Substitution energy, distance to the site's neighbours, change in volume per atom and density of states near the Fermi level of phosphorus-doped crystals

The table lists substitution energy, distance to the site's neighbours, change in volume per atom and density of states near the Fermi level for 16 phosphorus-doped crystals, all calculated with rev-vdW-DF2 in VASP.

| crystal | crystal structure | defect | substitution energy (eV) | mean distance to neighbours (Å) | change in volume (%) | DOS within 0.4 eV of the Fermi level (states/eV per atom) |
|---|---|---|---|---|---|---|
| ZrHf2Te2Se4 | P3m1 | P-doped, cell of 36 atoms | 1.606 | 2.559 | −1.45 | 0.237 |
| HfTaSe4 | P-3m1 | P-doped, cell of 24 atoms | 1.497 | 2.531 | −1.46 | 0.367 |
| TaMoSe2S2 | P-6m2 | P-doped, cell of 24 atoms | 2.109 | 2.467 | −0.22 | 0.447 |
| NbW2SnS8 | P-6m2 | P-doped, cell of 36 atoms | 2.133 | 2.464 | 0.11 | 0.266 |
| TaWS4 | P-6m2 | P-doped, cell of 24 atoms | 2.181 | 2.461 | 0.09 | 0.351 |
| NbSe2 | P-6m2 | P-doped, cell of 36 atoms | 1.314 | 2.455 | −0.43 | 0.735 |
| NbWSe2S2 | P-6m2 | P-doped, cell of 24 atoms | 1.623 | 2.453 | −0.53 | 0.495 |
| TaWSeS3 | P3m1 | P-doped, cell of 36 atoms | 1.275 | 2.433 | −0.40 | 0.457 |
| NbW3Se6S2 | P3m1 | P-doped, cell of 36 atoms | 1.201 | 2.423 | −0.56 | 0.337 |
| VWSe2S2 | P3m1 | P-doped, cell of 24 atoms | 1.750 | 2.421 | −0.64 | 0.435 |
| NbMo3Se8 | P-6m2 | P-doped, cell of 36 atoms | 1.217 | 2.419 | −0.91 | 0.349 |
| ZrPt2Se6 | P-3m1 | P-doped, cell of 36 atoms | 0.553 | 2.417 | −1.04 | 0.233 |
| Pt4Se5S3 | P3m1 | P-doped, cell of 36 atoms | 0.083 | 2.413 | −0.70 | 0.203 |
| HfPtSe4 | P-3m1 | P-doped, cell of 24 atoms | 0.676 | 2.382 | −1.83 | 0.231 |
| TaPtSe4 | P-3m1 | P-doped, cell of 24 atoms | 0.562 | 2.372 | −2.40 | 0.444 |
| SnO | P4/nmm | P-doped, cell of 32 atoms | 1.135 | 1.975 | −1.91 | 0.094 |

A tendency is clear: where the distance to the site's neighbours is larger, the substitution energy is mostly higher too. Against the trend, the substitution energy of P-doped ZrHf2Te2Se4 (1.606 eV) is lower than that of P-doped TaWS4 (2.181 eV), even though the distance to the site's neighbours of P-doped ZrHf2Te2Se4 is larger, 2.559 Å against 2.461 Å. A mean substitution energy of 0.469 eV belongs to the 4 crystals that contain platinum. For the remaining crystals it is 1.587 eV. The distance to the site's neighbours hardly separates P-doped TaWS4 (2.461 Å) from P-doped NbSe2 (2.455 Å). Their substitution energy, however, does: 2.181 eV for P-doped TaWS4 and 1.314 eV for P-doped NbSe2.